**Formation energy, effective electron mass, volume per atom and effective hole mass of crystals of space group Pmm2 that contain oxygen**

The table below lists the formation energy, effective electron mass, volume per atom and effective hole mass of 6 crystals of space group Pmm2 that contain oxygen, all calculated with PBE in CP2K.

| crystal | formation energy (eV/atom) | electron mass (mₑ) | volume per atom (Å³) | hole mass (mₑ) |
|---|---|---|---|---|
| HfSi2Ge2Sn3O16 | -1.893 | 0.229 | 10.82 | 1.6 |
| BaSrZrSnO6 | -2.683 | 0.383 | 14.77 | 1.2 |
| YTaPb2O6 | -2.367 | 0.395 | 16.50 | 0.7 |
| Sr2ScTaO6 | -3.199 | 0.543 | 13.57 | 1.5 |
| Ta2O5 | -2.873 | 0.583 | 12.50 | 1.8 |
| Ba2ScNbO6 | -3.061 | 1.115 | 14.64 | 1.7 |

The highest formation energy in this table is that of HfSi2Ge2Sn3O16, -1.893 eV/atom, while the lowest is that of Sr2ScTaO6, -3.199 eV/atom. There is a tendency here: the larger the effective electron mass, the lower the formation energy. It does not hold for every pair. Compare YTaPb2O6 with BaSrZrSnO6. Although YTaPb2O6 has the larger effective electron mass of the two (0.395 mₑ and 0.383 mₑ), its formation energy of -2.367 eV/atom is higher than the -2.683 eV/atom of BaSrZrSnO6.